Each row of the table is one of 10 crystals of space group P4/mmm. The columns give the degree of spin polarisation near the Fermi level, maximum atomic spin moment and volume per atom from PBE calculations. GPAW 26.7.0 was used for all of them.

| crystal | degree of spin polarisation (%) | max. spin moment of an atom (μB) | volume per atom (Å³) |
|---|---|---|---|
| TiW | 0.6 | 0.276 | 16.53 |
| TiCoGe2 | 10.2 | 0.205 | 14.05 |
| FeGe2 | 39.5 | 0.190 | 14.80 |
| MnNi6Pd | 50.7 | 3.213 | 11.77 |
| Sr2NbVO6 | 52.2 | 1.492 | 12.67 |
| Fe3Co2Pt | 55.0 | 2.870 | 12.41 |
| MnFeCo2 | 66.1 | 2.934 | 11.72 |
| Ce2AlFeO6 | 69.0 | 1.818 | 11.01 |
| K2FeAgH6 | 80.0 | 2.160 | 12.35 |
| Mn2FeCo | 80.0 | 2.710 | 11.43 |

The range of the volume per atom runs from 11.01 Å³ for Ce2AlFeO6 to 16.53 Å³ for TiW. A larger volume per atom usually means a lower degree of spin polarisation near the Fermi level in this table. The link is a tendency, not an exact one. One exception is Fe3Co2Pt against MnNi6Pd. Fe3Co2Pt has the larger volume per atom (12.41 Å³ against 11.77 Å³). Yet its degree of spin polarisation near the Fermi level is higher: 55.0 % against 50.7 %. Split the table into two groups. The 3 crystals that contain manganese average 11.64 Å³ in volume per atom. The rest average 13.40 Å³.